We calculated the lattice parameter a and lattice parameter b of 10 crystals of space group Immm that contain tellurium. The method was PET-MAD-S 1.6, and the program was UPET. The results fill the table below.

```json
[
  {"crystal": "Sn3TeSe2", "a (Å)": 4.34, "b (Å)": 6.17},
  {"crystal": "Sb2Te3", "a (Å)": 4.32, "b (Å)": 6.30},
  {"crystal": "Hg2PbTeSe2", "a (Å)": 4.15, "b (Å)": 6.45},
  {"crystal": "ZnHg2TeSe2", "a (Å)": 3.99, "b (Å)": 5.85},
  {"crystal": "Rb2NiTe2", "a (Å)": 3.83, "b (Å)": 8.15},
  {"crystal": "Cd3TeSe2", "a (Å)": 4.11, "b (Å)": 5.84},
  {"crystal": "GaIn2Te3", "a (Å)": 4.33, "b (Å)": 6.13},
  {"crystal": "GaIn2Te2Se", "a (Å)": 4.21, "b (Å)": 6.08},
  {"crystal": "Pb3TeSe2", "a (Å)": 4.46, "b (Å)": 6.34},
  {"crystal": "MgHg2TeSe2", "a (Å)": 4.05, "b (Å)": 5.97}
]
```

Knowing the lattice parameter a of a crystal in this table tells you little about its lattice parameter b. 3 crystals in the table contain mercury. Their mean lattice parameter a is 4.06 Å. For the rest, it is 4.23 Å. Pb3TeSe2 has the largest lattice parameter a in the table, at 4.46 Å. Rb2NiTe2 has the smallest, at 3.83 Å.